**The lattice parameter c, band gap and volume per atom of crystals of space group P4/mmm that contain oxygen, as calculated**

The table lists lattice parameter c, band gap and volume per atom for 6 crystals of space group P4/mmm that contain oxygen. I calculated every value with vdW-DF-cx, running VASP 6.6.1.

| crystal | c (Å) | band gap (eV) | volume per atom (Å³) |
|---|---|---|---|
| TaInPb2O6 | 8.282 | 1.47 | 13.8 |
| TaInSn2O6 | 8.246 | 1.49 | 13.7 |
| Ca2TaInO6 | 8.199 | 1.06 | 13.4 |
| TaInGe2O6 | 8.155 | 0.72 | 13.2 |
| VGaPb2O6 | 7.780 | 0.00 | 11.6 |
| SrCaTi2O6 | 7.757 | 1.84 | 11.7 |

There is a tendency for a larger lattice parameter c to come with a larger volume per atom. VGaPb2O6 and SrCaTi2O6 go the other way. The lattice parameter c is 7.780 Å for VGaPb2O6 and 7.757 Å for SrCaTi2O6, so larger for VGaPb2O6, but the volume per atom of VGaPb2O6 is smaller, 11.6 Å³ against 11.7 Å³. In the series TaInGe2O6 13.2 Å³, TaInSn2O6 13.7 Å³, TaInPb2O6 13.8 Å³, only one element changes, moving down its group, and the volume per atom goes up every time.